We calculated density and volume per atom for 14 crystals of space group C2/m. The method was LDA. The program was SIESTA. The results are listed below. The mean atomic mass is not a result of the calculations. It follows from the formula.

```
crystal	mean atomic mass (u)	density (g/cm³)	volume per atom (Å³)
MgZnO2	30	5.48	9.222
Ti5Nb2N7	37	6.51	9.537
ZrSi3Ge2N8	31	5.28	9.725
Hf2TaWC4	96	14.43	11.072
CoNiSi4	38	5.12	12.424
HfWSi4	79	9.17	14.328
TiNbMo2	83	8.84	15.623
Ni3Sn4	93	9.02	17.112
PtSn3S8	67	5.44	20.561
ZrSn2S6	58	4.41	21.790
W2Te3Se	138	9.87	23.257
HfTe2	145	8.61	27.889
PtSn3Te8	131	7.64	28.460
In2Te3	122	6.91	29.414
```

The density ranges from 4.41 g/cm³ for ZrSn2S6 to 14.43 g/cm³ for Hf2TaWC4. The densities mostly follow the mean atomic masses. A crystal with a higher mean atomic mass usually has a higher density. ZrSn2S6 and MgZnO2 are one exception to this. The mean atomic mass of ZrSn2S6 is higher (58 u against 30 u). Its density is lower (4.41 g/cm³ against 5.48 g/cm³). Of the two, ZrSn2S6 has heavier atoms. It is still the less dense crystal. Its atoms take up more room, at 21.790 Å³ per atom against 9.222 Å³ for MgZnO2. Density is mean atomic mass divided by volume per atom, so this explains the difference. For the 3 crystals that contain tungsten, the density averages 11.16 g/cm³. For all others it averages 6.66 g/cm³.